# Point defects in crystals that contain tantalum: outward shift of the neighbours, defect formation energy and maximum shift of a host atom

Below are outward shift of the neighbours, defect formation energy and maximum shift of a host atom of 10 point defects in crystals that contain tantalum. We calculated them with VASP at the PBEsol level.

\begin{tabular}{lrrrrr}
\hline
crystal & crystal structure & defect & mean outward shift of neighbours (Å) & defect formation energy (eV) & max. shift of a host atom (Å) \\
\hline
K3TaNb2O9 & P4mm & Nb vacancy (site 2 of 2), cell of 29 atoms & 0.1 & 17.355 & 0.155 \\
LuScTa2O8 & P2 & Sc-on-Ta antisite (site 2 of 2), cell of 24 atoms & 0.1 & 4.310 & 0.115 \\
Ti2Ta2C3 & R3m & C vacancy (site 2 of 3), cell of 27 atoms & 0.0 & 1.666 & 0.067 \\
Ta2NbWC4 & P3m1 & W vacancy, cell of 31 atoms & 0.0 & 3.894 & 0.152 \\
TaNbC2 & R-3m & Nb-on-Ta antisite, cell of 28 atoms & 0.0 & 0.047 & 0.017 \\
TaNbN & P31m & N vacancy (site 1 of 2), cell of 26 atoms & 0.0 & 3.727 & 0.019 \\
Ta2CoNiSi2 & R3m & Co-on-Ni antisite, cell of 24 atoms & 0.0 & -0.943 & 0.023 \\
TaVN & P4/nmm & V-on-Ta antisite, cell of 24 atoms & 0.0 & 0.372 & 0.032 \\
TaNbO3 & Cm & O vacancy (next to 1 Nb and 2 Ta), cell of 29 atoms & -0.1 & 5.798 & 0.068 \\
TaFe2 & cubic Laves & Fe vacancy, cell of 23 atoms & -0.1 & 2.476 & 0.081 \\
\hline
\end{tabular}

Where the defect formation energy is higher, the maximum shift of a host atom is usually larger too. The tendency does not hold for the N vacancy in TaNbN compared with the C vacancy in Ti2Ta2C3. The N vacancy in TaNbN has the higher defect formation energy, 3.727 eV against 1.666 eV. Its maximum shift of a host atom of 0.019 Å is still smaller than the 0.067 Å of the C vacancy in Ti2Ta2C3. The comparison of the O vacancy in TaNbO3 with the W vacancy in Ta2NbWC4 gives one more exception. Here the O vacancy in TaNbO3 has the higher defect formation energy of the two, at 5.798 eV compared with 3.894 eV. But the O vacancy in TaNbO3 has a smaller maximum shift of a host atom, at 0.068 Å compared with 0.152 Å for the W vacancy in Ta2NbWC4. The 3 crystals that contain oxygen have a mean maximum shift of a host atom of 0.113 Å. The others average 0.056 Å.